For each of 9 films with (010) faces, the table shows the density of states near the Fermi level and work function. These figures were computed with PBEsol, using SIESTA. Before these calculations, the structures had been relaxed with LDA.

| crystal | crystal structure | film | DOS within 0.2 eV of the Fermi level (states/eV per atom) | work function (eV) |
|---|---|---|---|---|
| PdPTe(010) | Cm | 5.4 Å | 0.60 | 4.659 |
| Fe3CoNiPd(010) | Amm2 | 3.6 Å | 1.08 | 4.518 |
| InSb(010) | Pmmn | 11.7 Å | 0.43 | 4.273 |
| ZrTiSi4(010) | Pmmn | 5.4 Å | 0.48 | 4.254 |
| ScCoSi(010) | Pnma | 7.9 Å | 0.85 | 3.936 |
| TaVF(010) | Cm | 7.6 Å | 0.63 | 3.445 |
| Ti2CoCu(010) | P2_1/m | 7.5 Å | 1.02 | 3.155 |
| LiMg2Sn(010) | Cm | 10.0 Å | 0.35 | 2.929 |
| CaHfPt2(010) | Amm2 | 6.8 Å | 0.70 | 2.910 |

Knowing the density of states near the Fermi level of a crystal here says little about its work function.